## Table of density of states near the Fermi level and work function for films with (101) faces

The table below lists the density of states near the Fermi level and work function of 7 films with (101) faces, as I calculated them with PBEsol in GPAW 26.7.0.

```
crystal        crystal structure                     film  DOS within 0.2 eV of the Fermi level (states/eV per atom)  work function (eV)
Zr2Fe(101)                I4/mcm                    8.3 Å                                                      1.268                 3.8
TiSb2(101)                I4/mcm                   10.8 Å                                                      0.632                 4.3
W3Si4As2(101)                  –   9 Å, As at the surface                                                      0.273                 4.6
WGe2(101)                      –  12 Å, Ge at the surface                                                      0.404                 4.8
BaRu2As2(101)             I4/mmm                   11.8 Å                                                      0.668                 4.3
ScCo2Sn3(101)                  –   8 Å, Sc at the surface                                                      0.762                 3.9
Ta2Co(101)                I4/mcm                    9.5 Å                                                      1.045                 4.4
```

As a rule, the work function falls as the density of states near the Fermi level rises in this table, though not in every case. One deviation concerns Ta2Co(101) and TiSb2(101): with 1.045 states/eV per atom against 0.632 states/eV per atom, Ta2Co(101) has the higher density of states near the Fermi level, yet its work function, 4.4 eV, is larger than the 4.3 eV of TiSb2(101). No crystal here has a density of states near the Fermi level above that of Zr2Fe(101) (1.268 states/eV per atom) or below that of W3Si4As2(101) (0.273 states/eV per atom).